Computed density and lattice parameter a for crystals of space group P4/mmm

For 9 crystals of space group P4/mmm, the density and lattice parameter a were calculated with WC using ABINIT, and the results are collected in the table below. The column for the mean atomic mass is derived from the formula of each crystal rather than from the calculations.

| crystal | density (g/cm³) | a (Å) | mean atomic mass (u) |
|---|---|---|---|
| BaSrZr2O6 | 5.8 | 4.16 | 50 |
| BaSrHf2O6 | 8.0 | 4.13 | 68 |
| CsBr2F | 3.9 | 4.28 | 78 |
| Li6SbAs | 3.1 | 4.47 | 30 |
| MgIn | 5.1 | 3.22 | 70 |
| HfNbC2 | 10.5 | 3.21 | 74 |
| HgPd | 14.9 | 3.03 | 154 |
| TiAl | 3.9 | 2.80 | 37 |
| HfTaC2 | 13.8 | 3.20 | 96 |

The density ranges from 3.1 g/cm³ for Li6SbAs to 14.9 g/cm³ for HgPd. On the whole, the mean atomic mass is higher where the density is higher.

BaSrHf2O6 departs from this tendency: its density is higher than that of CsBr2F (8.0 g/cm³ against 3.9 g/cm³), yet its mean atomic mass is lower (68 u against 78 u). It may appear surprising that CsBr2F is less dense than BaSrHf2O6, given that its atoms are heavier. The explanation is that they take up more room (33.1 Å³ per atom against 14.1 Å³). As density is mean atomic mass over volume per atom, this is sufficient to account for the difference. The 3 crystals that contain hafnium have a mean density of 10.8 g/cm³, against 6.1 g/cm³ for the remaining crystals.